## Worked example: gap between filled and empty levels and defect formation energy of point defects in crystals that contain scandium

The gap between filled and empty levels and defect formation energy of 13 point defects in crystals that contain scandium appear in the table that follows. They come from calculations with r2SCAN, carried out in VASP.

| crystal | crystal structure | defect | gap between filled and empty levels (eV) | defect formation energy (eV) |
|---|---|---|---|---|
| YScN2 | Pmmn | O interstitial, cell of 33 atoms | 0.53 | 0.07 |
| Y2ScInN4 | I-4m2 | N vacancy (next to 2 In, 1 Sc and 3 Y), cell of 31 atoms | 0.00 | 2.69 |
| Sc3GaO6 | R-3 | O vacancy, cell of 39 atoms | 2.95 | 6.15 |
| ScZn3AlO6 | R3m | Al-on-Zn antisite (site 2 of 3), cell of 33 atoms | 0.00 | -2.05 |
| LuScTa2O8 | C2 | Ta vacancy (site 1 of 2), cell of 23 atoms | 0.05 | 17.68 |
| YScSi2O7 | C2 | O vacancy (site 1 of 4), cell of 32 atoms | 3.15 | 6.42 |
| YSc4N5 | C2/m | Y vacancy, cell of 49 atoms | 0.00 | 9.16 |
| YSc2In3N6 | Cm | Sc vacancy (site 1 of 2), cell of 23 atoms | 0.00 | 9.46 |
| ScAl2GaN4 | Pm | N vacancy (next to 1 Al, 2 Ga and 1 Sc), cell of 31 atoms | 0.40 | 3.77 |
| Sc2AlInN4 | Pmm2 | N vacancy (site 1 of 4), cell of 31 atoms | 0.00 | 3.01 |
| Sc2InN3 | P-3m1 | In-on-Sc antisite (site 3 of 3), cell of 48 atoms | 1.16 | 4.60 |
| Sc3Ga2InN6 | Cm | Sc vacancy (site 2 of 3), cell of 23 atoms | 0.00 | 9.02 |
| BaSc2Se4O12 | P-1 | Sc interstitial, cell of 39 atoms | 0.65 | -2.83 |

Setting the defect formation energy against the gap between filled and empty levels, we find no consistent pattern in these crystals. The 5 crystals that contain oxygen have a mean gap between filled and empty levels of 1.36 eV, while the others average 0.26 eV.

We treat the defects as neutral and quote their energies for exchange of atoms with the pure elements.